Mean nearest-neighbour distance and work function for a set of films that contain palladium

This entry collects calculated values of the mean nearest-neighbour distance and work function for 8 films that contain palladium. All calculations were carried out in the unnamed plane-wave code at the r2SCAN+D3(BJ)-ATM level.

```
crystal             crystal structure                    film  mean nearest-neighbour distance (Å)  work function (eV)
PdPt2(110)                     I4/mmm                   9.8 Å                               2.7315                 5.5
PdPt(101)                      P4/mmm                   9.0 Å                               2.7243                 5.5
Pd3PtTe2Se2(10-10)                  –  7 Å, Se at the surface                               2.6715                 5.3
Pd3PtTe4(10-10)                     –  7 Å, Te at the surface                               2.7160                 4.8
Pd4Mo(10-11)                     R-3m                   7.1 Å                               2.6714                 4.8
PdGe(001)                        Pnma                  12.4 Å                               2.4883                 4.6
ZrPd7As2(100)                  I4/mmm                   8.1 Å                               2.5424                 4.5
CuPd3Sn4(10-10)                 P-3m1                  10.7 Å                               2.6685                 4.4
```

- Taken as a whole, the data suggest that a larger work function is usually accompanied by a larger mean nearest-neighbour distance.
- The tendency does not hold for PdGe(001) and CuPd3Sn4(10-10). With a work function of 4.6 eV, PdGe(001) exceeds CuPd3Sn4(10-10) (4.4 eV) in this respect, but its mean nearest-neighbour distance of 2.4883 Å is smaller than that of CuPd3Sn4(10-10), which is 2.6685 Å.
- Averaged over the 4 crystals that contain platinum, the work function is 5.3 eV. For the others it is 4.6 eV.